## Crystals that contain boron compared by transverse speed of sound, longitudinal speed of sound, mean nearest-neighbour distance and elastic constant C12

Here we collect 8 crystals that contain boron and list their transverse speed of sound, longitudinal speed of sound, mean nearest-neighbour distance and elastic constant C12. All values were calculated with LDA, using VASP. Calculations of this kind do not show whether all of these crystals can be made. Some of them exist only on paper.

```
crystal,structure,transverse speed of sound (km/s),longitudinal speed of sound (km/s),mean nearest-neighbour distance (Å),C12 (GPa)
BN,zinc blende,10.602,16.20,1.55,193
BP,zinc blende,7.420,11.43,1.95,84
VB,rock salt,5.378,9.28,2.11,81
TaNbB2O8,I-4m2,4.979,8.82,1.55,47
AlBAs2,R3m,3.758,6.36,2.17,45
GaBSbP,P3m1,3.627,6.01,2.13,52
GaB2SbAs2,P3m1,3.597,5.93,2.18,51
LiBS2,P3m1,3.063,6.42,1.95,70
```

In most cases, going to a crystal with a larger mean nearest-neighbour distance brings a lower longitudinal speed of sound. A counterexample is BP, which has a larger mean nearest-neighbour distance than TaNbB2O8 (1.95 Å against 1.55 Å) and still a longitudinal speed of sound that is higher (11.43 km/s against 8.82 km/s).